**Computed band gap, ionisation energy and electron affinity of films with (11-20) faces that contain phosphorus**

Here we gather the calculated band gap, ionisation energy and electron affinity of 6 films with (11-20) faces that contain phosphorus. Every value was obtained with HSE06 using VASP 6.6.1. It should be kept in mind that the geometries come from a prior relaxation with PBEsol.

\begin{tabular}{lrrrrr}
\hline
crystal & crystal structure & film & band gap (eV) & ionisation energy (eV) & electron affinity (eV) \\
\hline
AgBiPI(11-20) & R3m & 4.1 Å & 1.3 & 4.95 & 3.635 \\
AlGa4As3P2(11-20) & R3m & 7.9 Å & 1.7 & 5.60 & 3.862 \\
AlGaSbP(11-20) & P3m1 & 16.4 Å & 1.1 & 4.94 & 3.841 \\
Al2AsP(11-20) & R3m & 17.8 Å & 1.6 & 5.93 & 4.280 \\
Al5As2P3(11-20) & R3m & 7.9 Å & 1.9 & 6.06 & 4.124 \\
GaInSbP(11-20) & P3m1 & 8.4 Å & 1.7 & 5.34 & 3.614 \\
\hline
\end{tabular}

- The electron affinity ranges from 3.614 eV for GaInSbP(11-20) up to 4.280 eV for Al2AsP(11-20), so these two crystals mark the smallest and the largest electron affinity in the table.
- The table suggests that the electron affinity follows the ionisation energy in the same direction, so that a higher ionisation energy generally goes along with a larger electron affinity.
- GaInSbP(11-20) and AlGaSbP(11-20) run against this tendency. GaInSbP(11-20) has the higher ionisation energy (5.34 eV against 4.94 eV), while its electron affinity of 3.614 eV is smaller than the 3.841 eV of AlGaSbP(11-20).
- Among the crystals in the table, 3 contain arsenic. Their mean electron affinity is 4.089 eV, whereas the mean for the others is 3.697 eV.